Results for crystals of four elements (volume per atom and formation energy)

I calculated the volume per atom and formation energy of 11 crystals of four elements with PBE, using VASP, and the values are collected in the table below. I added the mean atomic mass for comparison, but it comes straight from the formula rather than from the calculations.

```
crystal      structure  volume per atom (Å³)  formation energy (eV/atom)  mean atomic mass (u)
HfTiGe2O8         Cmmm                  10.8                       -2.42                 41.63
ZrHfGe2O8        P-4m2                  10.9                       -2.32                 45.25
ZrHfTaN3         P-3m1                  11.5                       -1.46                 82.11
KNa7B4O10           P1                  12.3                       -2.08                 18.33
Y2TaNbO8            C2                  12.6                       -3.25                 48.30
Lu2ScInN4          R3m                  12.8                       -1.33                 70.72
Ca2HfSnO6         Amm2                  13.9                       -2.71                 47.34
Pr2Mn3Cu9P7         Pm                  14.6                       -0.45                 58.83
Li2Cd4AgAu         R3m                  18.9                       -0.23                 96.05
CaZnCr4S8        F-43m                  19.6                       -0.87                 40.71
Zn2Cd4Se3S3      P-3m1                  20.8                       -0.44                 76.12
```

- Where the volume per atom is larger, the formation energy is mostly higher as well.
- One case that goes against this is Ca2HfSnO6 and ZrHfTaN3: Ca2HfSnO6 has the larger volume per atom of the two (13.9 Å³ against 11.5 Å³), yet its formation energy of -2.71 eV/atom is lower than the -1.46 eV/atom of ZrHfTaN3.
- Y2TaNbO8 and Lu2ScInN4 have nearly the same volume per atom (12.6 Å³ and 12.8 Å³), but their formation energies differ clearly: -3.25 eV/atom and -1.33 eV/atom.
- Zn2Cd4Se3S3 comes out on top in volume per atom at 20.8 Å³, while HfTiGe2O8 sits at the bottom with 10.8 Å³.

These results don't show which of the crystals can be made. Some of them exist only on paper.